Comparing electron affinity, ionisation energy and band gap among films with (010) faces

Below, 7 films with (010) faces are compared by their electron affinity, ionisation energy and band gap, each calculated with r2SCAN as implemented in the unnamed plane-wave code. The structures used here come from a prior relaxation with PBE.

```
crystal        crystal structure    film  electron affinity (eV)  ionisation energy (eV)  band gap (eV)
Na3ScCl6(010)             P2_1/c  10.8 Å                   3.614                    7.38          3.769
MgCd3O4(010)                  Cm   7.1 Å                   4.587                    6.04          1.452
GaIn5As6(010)                 Cm  19.5 Å                   4.488                    5.05          0.559
TaAlN2O(010)                  Cc   9.2 Å                   3.485                    5.25          1.761
ScAlGaN3(010)               C2/c   9.3 Å                   2.568                    4.33          1.758
Ga2InAs3(010)               Imm2  18.7 Å                   4.351                    5.13          0.779
GaIn3N4(010)                  Cm   5.2 Å                   4.751                    5.41          0.657
```

The largest band gap in the table belongs to Na3ScCl6(010) (3.769 eV), and the smallest to GaIn5As6(010) (0.559 eV). Broadly, crystals with a larger band gap tend to have a smaller electron affinity. Still, there are departures from the trend, such as Na3ScCl6(010) and ScAlGaN3(010). Here Na3ScCl6(010) has the larger band gap, at 3.769 eV against 1.758 eV, while its electron affinity is larger, at 3.614 eV against 2.568 eV. A close match in band gap does not guarantee a similar electron affinity. For TaAlN2O(010) and ScAlGaN3(010), the band gap is 1.761 eV and 1.758 eV, while the electron affinity is 3.485 eV and 2.568 eV.